The lattice parameter a, lattice parameter b and reflectance at 589 nm of crystals of space group P2, as calculated

For 7 crystals of space group P2, I calculated the lattice parameter a, lattice parameter b and reflectance at 589 nm with r2SCAN in VASP, and the results are in the table below.

| crystal | a (Å) | b (Å) | reflectance at 589 nm (%) |
|---|---|---|---|
| ZnCdW2Se8 | 5.5317 | 7.335 | 52.40 |
| Ca2Ag3AuSi2S8 | 6.7926 | 7.120 | 21.54 |
| Ca2AgAu3Si2S8 | 6.3189 | 6.932 | 21.24 |
| TaNbIn2O8 | 4.8549 | 5.807 | 14.79 |
| Sc2TaNbO8 | 4.8215 | 5.699 | 15.58 |
| TaNbAl2O8 | 4.5321 | 5.453 | 14.68 |
| Y2TaNbO8 | 5.1155 | 5.447 | 14.30 |

ZnCdW2Se8 has the highest reflectance at 589 nm in the table, at 52.40 %, and Y2TaNbO8 the lowest, at 14.30 %. Crystals with a larger lattice parameter b mostly have a higher reflectance at 589 nm as well, though not in every case. TaNbIn2O8 and Sc2TaNbO8 go the other way. The lattice parameter b is 5.807 Å for TaNbIn2O8 and 5.699 Å for Sc2TaNbO8, so larger for TaNbIn2O8, but the reflectance at 589 nm of TaNbIn2O8 is lower, 14.79 % against 15.58 %. Averaged over the 4 crystals that contain niobium, the reflectance at 589 nm comes to 14.84 %. For the rest it is 31.73 %.

Keep in mind that some of these crystals exist only on paper, and the calculations say nothing about whether each one can be made.